## Crystals that contain nickel: degree of spin polarisation near the Fermi level, net spin moment per atom and density of states near the Fermi level

In this table, 6 crystals that contain nickel appear with their degree of spin polarisation near the Fermi level, net spin moment per atom and density of states near the Fermi level. None of the numbers were measured. All were calculated with LDA in ABINIT 10.8.3. For the crystal structures, a prior relaxation with PBEsol was used.

| crystal | structure | degree of spin polarisation (%) | net moment per atom (μB) | DOS within 0.2 eV of the Fermi level (states/eV per atom) |
|---|---|---|---|---|
| NiMoSi | half-Heusler | 8 | 0.30 | 1.50 |
| CoNiSi | half-Heusler | 56 | 0.33 | 1.48 |
| Co2NiSi | Heusler | 55 | 0.32 | 1.41 |
| Co2NiIr | P4/mmm | 5 | 0.92 | 1.41 |
| CoNiCu2 | Pmmm | 66 | 0.49 | 1.26 |
| Co2NiPt | P4/mmm | 59 | 1.13 | 1.12 |

A larger net spin moment per atom usually comes with a lower density of states near the Fermi level in this table, with some exceptions. Against this tendency, CoNiSi has a larger net spin moment per atom than Co2NiSi (0.33 μB against 0.32 μB) but a higher density of states near the Fermi level (1.48 states/eV per atom against 1.41 states/eV per atom). For the crystals that contain silicon, 3 in number, the mean net spin moment per atom is 0.32 μB. The rest come to 0.85 μB. Of all entries, Co2NiPt has the largest net spin moment per atom (1.13 μB) and NiMoSi the smallest (0.30 μB).